# Films that contain magnesium: electron affinity and minimum direct gap

None of the values in this table are measured. The electron affinity and minimum direct gap of these 6 films that contain magnesium come from optB86b-vdW calculations carried out in VASP. The structures used here had already been relaxed with another method, PBEsol.

```
crystal         crystal structure                     film  electron affinity (eV)  minimum direct gap (eV)
MgZnO2(010)                Pmc2_1                   16.8 Å                    3.62                     1.69
MgCd2S3(11-20)               P3m1                    6.1 Å                    3.97                     2.14
Mg2SnS3(010)                 Immm                    5.5 Å                    2.90                     2.34
Mg2SeS(010)                  Pmmn                    5.3 Å                    2.99                     2.47
Mg3Ge2O5(001)                   –  10 Å, Ge at the surface                    3.37                     2.62
MgO(001)                        –  10 Å, Mg at the surface                    1.95                     3.49
```

The largest minimum direct gap in the table belongs to MgO(001), at 3.49 eV, and the smallest to MgZnO2(010), at 1.69 eV. A larger electron affinity usually goes with a smaller minimum direct gap in this table. This is a tendency, and it has exceptions. The tendency does not hold everywhere. Take Mg3Ge2O5(001) and Mg2SnS3(010): Mg3Ge2O5(001) has the larger electron affinity, 3.37 eV against 2.90 eV, but its minimum direct gap of 2.62 eV is larger than the 2.34 eV of Mg2SnS3(010).